# Point defects in crystals that contain aluminium: outward shift of the neighbours and defect formation energy

For 14 point defects in crystals that contain aluminium, the outward shift of the neighbours and defect formation energy were calculated with PET-OMAD-S, using UPET. The results are given in the following table.

| crystal | crystal structure | defect | mean outward shift of neighbours (Å) | defect formation energy (eV) |
|---|---|---|---|---|
| Ti4Al7Pt | Pmmm | Al vacancy (site 3 of 5), cell of 23 atoms | −0.022 | 2.41 |
| AlIn3As4 | R3m | Al-on-As antisite (site 4 of 4), cell of 32 atoms | 0.009 | 2.16 |
| Hf2Al3Au | R-3m | Al-on-Hf antisite, cell of 24 atoms | 0.009 | 1.41 |
| AlCu2Sn | P-6m2 | Cu-on-Sn antisite, cell of 32 atoms | −0.093 | 1.34 |
| Al5Ni3 | C2/m | Al vacancy (next to 6 Al and 6 Ni), cell of 31 atoms | −0.007 | 0.93 |
| Al5W | P6_322 | Al-on-W antisite, cell of 36 atoms | 0.036 | 0.91 |
| LiAl | I4_1/amd | Al-on-Li antisite, −0.75% biaxial strain in the (001) plane, cell of 32 atoms | 0.016 | 0.84 |
| AlCu | R-3m | Cu vacancy, cell of 31 atoms | 0.004 | 0.81 |
| Ti4Nb3Al9 | P4/mmm | Al-on-Ti antisite (site 3 of 3), cell of 32 atoms | −0.004 | 0.64 |
| Ti2Al12WMo | I4/mmm | Mo-on-Ti antisite, cell of 32 atoms | −0.004 | 0.44 |
| Al2Ga3P5 | R3m | Ga-on-Al antisite (site 2 of 2), cell of 30 atoms | −0.007 | 0.34 |
| AlAg | Pm | Al-on-Ag antisite (site 3 of 4), cell of 32 atoms | −0.010 | 0.30 |
| Al2Cu | CdI2 type | Cu-on-Al antisite, cell of 27 atoms | −0.038 | −0.29 |
| Sc3AlN4 | Pmmm | Sc-on-Al antisite, +0.75% biaxial strain in the (100) plane, cell of 32 atoms | 0.055 | −2.01 |

The outward shift of the neighbours ranged from −0.093 Å for the Cu-on-Sn antisite in AlCu2Sn to 0.055 Å for the Sc-on-Al antisite in Sc3AlN4. No clear relation between the defect formation energy and the outward shift of the neighbours was evident in this table. Separating the 3 crystals that contain copper from the others gave a mean outward shift of the neighbours of −0.042 Å for the former and 0.006 Å for the latter. The defects carried no charge, and their energies were referenced to the pure elements as the source and sink of atoms.